## A table of formation energy and mean nearest-neighbour distance for crystals of space group Amm2

Using VASP at the PBEsol level, the formation energy and mean nearest-neighbour distance were worked out for 6 crystals of space group Amm2, as the table shows.

| crystal | formation energy (eV/atom) | mean nearest-neighbour distance (Å) |
|---|---|---|
| Ga2In4Sb3As3 | 0.0012 | 2.74 |
| Ti2Si3Ge | -0.4224 | 2.64 |
| PdWMoSi3 | -0.1433 | 2.56 |
| Sc3CuAu2Si3 | -0.8039 | 2.55 |
| TaNb2V3N6 | -1.2873 | 2.09 |
| Si4GeC3 | 0.1781 | 1.95 |

Knowing the mean nearest-neighbour distance of a crystal here said little about its formation energy. No crystal in the table exceeded the formation energy of Si4GeC3, which came to 0.1781 eV/atom, and none fell below the -1.2873 eV/atom of TaNb2V3N6.